Crystals that contain boron: estimated Vickers hardness and Debye temperature

We calculated the estimated Vickers hardness and Debye temperature of 10 crystals that contain boron with LDA, using SIESTA 5.4.2, and the results are listed below.

| crystal | estimated Vickers hardness (GPa) | elastic Debye temperature (K) |
|---|---|---|
| BN (wurtzite) | 62 | 1953 |
| B2PN (P-4m2) | 34 | 1324 |
| B2PN (P3m1) | 30 | 1264 |
| BP (wurtzite) | 25 | 1063 |
| BP (zinc blende) | 24 | 1059 |
| B2AsN (P-4m2) | 28 | 950 |
| B2AsP (P-4m2) | 22 | 820 |
| GaBP2 (P-4m2) | 13 | 630 |
| B2SbAs (P-4m2) | 16 | 552 |
| InBP2 (P-4m2) | 9 | 462 |

The highest Debye temperature in the table belongs to BN (1953 K). The lowest Debye temperature belongs to InBP2 (462 K). Crystals with a higher Debye temperature tend to have a higher estimated Vickers hardness as well, though not in every case. The tendency does not hold for BP (wurtzite) and B2AsN. The Debye temperature of BP (wurtzite) is 1063 K and that of B2AsN is 950 K, but the estimated Vickers hardness of BP (wurtzite) (25 GPa) is lower than that of B2AsN (28 GPa). Crystals that contain nitrogen (4 of them) have a mean Debye temperature of 1373 K, whereas the other crystals average 764 K.